Here are 8 point defects in crystals that contain ruthenium together with their change in volume per atom and distance to the site's neighbours. These values are calculated, not measured: the method is PET-MAD-S 1.6, and the program is UPET.

```
crystal	crystal structure	defect	change in volume (%)	mean distance to neighbours (Å)
RuBiO3	R3c	25% Pd	3.108	2.1842
TiAlNiRu	P4mm	12.5% Sc	0.865	2.8075
ZrRu	CsCl type	Cu-doped, cell of 32 atoms	0.361	2.8291
ScRu3C	Pm-3m	25% Hf	0.203	2.8521
Rh2Ru5	C2/m	Ir-doped, cell of 35 atoms	0.158	2.6895
TiIr2RuO8	Pmmm	N-doped, cell of 24 atoms	0.056	1.9241
MgRuSn4	I4/mcm	Ag-doped, cell of 24 atoms	-0.334	2.9609
HfRuP	P-62m	B-doped, cell of 27 atoms	-1.249	2.5391
```

The largest change in volume per atom in the table belongs to RuBiO3 with 25% Pd (3.108 %). The smallest belongs to B-doped HfRuP (−1.249 %). Comparing change in volume per atom with distance to the site's neighbours, we find no clear relation between the two in this table.